### Crystals of space group P3m1 that contain nitrogen, calculated shear modulus, bulk modulus, effective hole mass and mean nearest-neighbour distance

I calculated the shear modulus, bulk modulus, effective hole mass and mean nearest-neighbour distance for 14 crystals of space group P3m1 that contain nitrogen with PBEsol, using VASP 6.6.1, and list the results below.

```
crystal     shear modulus (GPa)  bulk modulus (GPa)  hole mass (mₑ)  mean nearest-neighbour distance (Å)
HfCdN2                       63                 184            0.36                                2.166
YScIn2N4                     37                 118            1.12                                2.140
ScIn2N3                      48                 139            0.42                                2.122
Sc2InN3                      46                 144            0.67                                2.100
ScAlIn2N4                    57                 150            0.54                                2.036
Sc2AlInN4                    50                 148            0.61                                2.022
MgTiAlInN4                   62                 168            0.58                                2.001
AlGaIn2N4                    72                 158            0.27                                1.993
GaInN2                       71                 153            0.14                                1.993
ScAl5N6                      87                 188            1.38                                1.908
InSiCN                       99                 172            0.53                                1.897
B8P7N                       170                 182            0.37                                1.834
AlInB2N4                     75                 216            0.85                                1.672
InB2N3                      108                 230            0.51                                1.616
```

Of all entries, InB2N3 shows the highest bulk modulus (230 GPa) and YScIn2N4 the lowest (118 GPa). Where the bulk modulus is higher, the shear modulus tends to be higher too.

The tendency does not hold for AlInB2N4 and B8P7N. Although AlInB2N4 has the higher bulk modulus, 216 GPa compared with 182 GPa, its shear modulus of 75 GPa is lower than the 170 GPa of B8P7N. There is a further exception in my results. For HfCdN2 I obtain a bulk modulus of 184 GPa and a shear modulus of 63 GPa, whereas for AlGaIn2N4 the values are 158 GPa and 72 GPa. So HfCdN2 has the higher bulk modulus, yet its shear modulus is lower than that of AlGaIn2N4.